Calculations with LDA in GPAW 26.7.0 give the volume per atom, density and Fermi velocity for the 6 crystals of space group P6_3/mmc in the table below.

| crystal | volume per atom (Å³) | density (g/cm³) | mean Fermi velocity (×10⁵ m/s) |
|---|---|---|---|
| Ag | 16.017 | 11.183 | 13.6 |
| TaGe | 20.959 | 10.041 | 4.3 |
| HgSe | 26.855 | 8.643 | 3.1 |
| HgTe | 32.235 | 8.453 | 3.7 |
| NbP | 18.488 | 5.563 | 4.4 |
| Al | 15.913 | 2.816 | 13.0 |

As a rule of thumb, a higher Fermi velocity goes with a smaller volume per atom in this table, with some exceptions. One exception: Ag has a higher Fermi velocity than Al (13.6 ×10⁵ m/s against 13.0 ×10⁵ m/s), while its volume per atom is larger (16.017 Å³ against 15.913 Å³).